# Change in volume per atom and distance to the site's neighbours for a set of point defects in crystals that contain boron

The values in the table below are the change in volume per atom and distance to the site's neighbours of 18 point defects in crystals that contain boron, calculated with PBE using GPAW.

| crystal | crystal structure | defect | change in volume (%) | mean distance to neighbours (Å) |
|---|---|---|---|---|
| BPO4 | I-4 | Ge-doped, cell of 30 atoms | 9.64 | 1.93 |
| GaBAs2 | P3m1 | 25% Te | 8.25 | 2.32 |
| AlBSb2 | P-4m2 | 25% Zn | 5.36 | 2.58 |
| CuBS2 | I-42d | I-doped, cell of 32 atoms | 3.53 | 2.45 |
| AgBS2 | I-42d | 25% Pb | 2.80 | 2.88 |
| Mg3B2S6 | Pnnm | 16.7% Sb | 2.60 | 2.74 |
| Mg2B2O5 | P-1 | 10% N | 1.50 | 1.42 |
| GaBP2 | R3m | 25% Cd | 1.22 | 2.41 |
| BN | wurtzite | C-doped, cell of 36 atoms | 0.81 | 1.58 |
| WB2 | P6_3/mmc | 8.33% Ta | 0.49 | 2.37 |
| Ga3BAs4 | P-43m | S-doped, cell of 32 atoms | 0.23 | 2.09 |
| Al2BAs3 | P3m1 | Ge-doped, cell of 24 atoms | −0.11 | 2.06 |
| TaZnB4 | Pmmm | 12.5% C | −0.52 | 1.69 |
| Nb3B4 | Immm | 6.67% Cr, −2% biaxial strain in the (001) plane | −0.58 | 2.40 |
| HfB2 | P6/mmm | 25% Mg | −0.71 | 2.52 |
| ScRh3B | Pm-3m | 25% Ti | −0.91 | 2.86 |
| AlInBAs3 | P3m1 | Hg-doped, cell of 24 atoms | −1.09 | 2.61 |
| CrWB8 | C2/m | 12.5% C | −1.63 | 1.75 |

As far as this table goes, the distance to the site's neighbours shows no clear dependence on the change in volume per atom. Ge-doped BPO4 comes out with the largest change in volume per atom in the table (9.64 %), and CrWB8 with 12.5% C with the smallest change in volume per atom (−1.63 %).